Crystals with the cubic perovskite structure: density, formation energy and lattice parameter a

The table below lists the density, formation energy and lattice parameter a of 7 crystals with the cubic perovskite structure, all calculated with PET-OMat-S+D3(BJ) in UPET.

| crystal | density (g/cm³) | formation energy (eV/atom) | a (Å) |
|---|---|---|---|
| CsHgBr3 | 5.41 | -1.26 | 5.6032 |
| BaLiH3 | 3.97 | -0.60 | 3.9504 |
| LiSrH3 | 3.12 | -0.62 | 3.7323 |
| CsPbBr3 | 4.62 | -1.54 | 5.9273 |
| CaLiH3 | 1.86 | -0.59 | 3.5466 |
| CsSnI3 | 4.40 | -1.23 | 6.2006 |
| KSnI3 | 3.83 | -1.10 | 6.1595 |

CsSnI3 has the largest lattice parameter a in the table at 6.2006 Å, and CaLiH3 the smallest at 3.5466 Å. As a rule, though with exceptions, the formation energy is lower where the lattice parameter a is larger. This does not hold for CsSnI3 and CsPbBr3, though: the lattice parameter a of CsSnI3 is larger (6.2006 Å compared with 5.9273 Å), yet its formation energy is higher than that of CsPbBr3 (-1.23 eV/atom compared with -1.54 eV/atom). Splitting the table: 3 crystals contain hydrogen, and their mean lattice parameter a is 3.7431 Å, against 5.9726 Å for the remaining ones.